# Data set on point defects in crystals that contain titanium: distance to the site's neighbours and maximum gap near the Fermi level

Calculated values of distance to the site's neighbours and maximum gap near the Fermi level are given for 7 point defects in crystals that contain titanium. All calculations were carried out in GPAW at the LDA level.

| crystal | crystal structure | defect | mean distance to neighbours (Å) | max. gap near the Fermi level (eV) |
|---|---|---|---|---|
| KLaTi2O6 | P4/mmm | 16.7% N | 1.924 | 1.129 |
| BaTiO3 | Amm2 | 25% Ni, +1% biaxial strain in the (001) plane | 1.942 | 0.820 |
| TiSiO4 | Cmmm | Ta-doped, cell of 24 atoms | 1.956 | 1.171 |
| TiO2 | Pnma | 25% Sb | 2.003 | 2.449 |
| HfTi3O8 | C222 | Sc-doped, cell of 36 atoms | 2.055 | 2.319 |
| Mg2TiO4 | spinel | 12.5% Cl | 2.400 | 3.109 |
| Sr2TiO4 | I4/mmm | 12.5% Se | 2.878 | 1.727 |

The maximum gaps near the Fermi level range from 0.820 eV for BaTiO3 with 25% Ni to 3.109 eV for Mg2TiO4 with 12.5% Cl. The maximum gaps near the Fermi level roughly follow the distances to the site's neighbours, with the larger maximum gaps near the Fermi level found mostly among the crystals of larger distance to the site's neighbours. This does not hold for Sr2TiO4 with 12.5% Se compared with TiO2 with 25% Sb. With a larger distance to the site's neighbours, 2.878 Å versus 2.003 Å, Sr2TiO4 with 12.5% Se nonetheless has a smaller maximum gap near the Fermi level, 1.727 eV versus 2.449 eV.